## Computed Debye temperature and c-axis product of resistivity and mean free path for elemental crystals

The table below lists the Debye temperature and c-axis product of resistivity and mean free path of 9 elemental crystals, as calculated with PBE in VASP.

```
crystal,elastic Debye temperature (K),c-axis product of resistivity and mean free path (×10⁻¹⁶ Ω m²)
Tl (hcp),75,9.078
Ag (hcp),213,8.973
Tc (hcp),484,3.887
Ag (P6_3/mmc),214,9.130
Mo (bcc),453,6.100
Ru (hcp),557,3.843
Sc (hcp),369,5.244
Au (I4/mmm),130,8.761
Hf (hcp),240,11.750
```

The largest c-axis product of resistivity and mean free path in the table belongs to Hf (11.750 ×10⁻¹⁶ Ω m²). The smallest belongs to Ru (3.843 ×10⁻¹⁶ Ω m²). A tendency is apparent: where the Debye temperature is higher, the c-axis product of resistivity and mean free path is usually smaller. One exception is Hf, compared with Au. Although the Debye temperature of Hf is higher (240 K against 130 K), its c-axis product of resistivity and mean free path (11.750 ×10⁻¹⁶ Ω m²) is larger than that of Au (8.761 ×10⁻¹⁶ Ω m²).